Crystals of the CsCl type: formation energy, density and mean nearest-neighbour distance

Formation energy, density and mean nearest-neighbour distance of 11 crystals of the CsCl type, from rSCAN calculations in GPAW. Mean atomic mass follows from the formula, not from the calculations.

```
crystal,formation energy (eV/atom),mean atomic mass (u),density (g/cm³),mean nearest-neighbour distance (Å)
KBr,-2.00,59.5,3.2,3.4261
RbBr,-2.03,82.7,3.9,3.5676
CsBr,-2.07,106.4,4.4,3.7404
CuSi,0.43,45.8,5.7,2.5859
FeSi,-0.21,42.0,6.8,2.3725
VCr,0.05,51.5,7.0,2.5088
LaHg,-0.56,169.8,9.4,3.3871
NbMo,-0.14,94.4,9.4,2.7838
AlIr,-1.01,109.6,13.5,2.5944
VRe,-0.41,118.6,14.2,2.6183
AuPt,0.12,196.0,19.6,2.7820
```

Where formation energy is higher, mean nearest-neighbour distance is mostly smaller. An exception is NbMo: its formation energy is higher than that of AlIr (-0.14 eV/atom against -1.01 eV/atom), yet its mean nearest-neighbour distance is larger (2.7838 Å against 2.5944 Å). CuSi tops the table in formation energy with 0.43 eV/atom, and CsBr comes last with -2.07 eV/atom.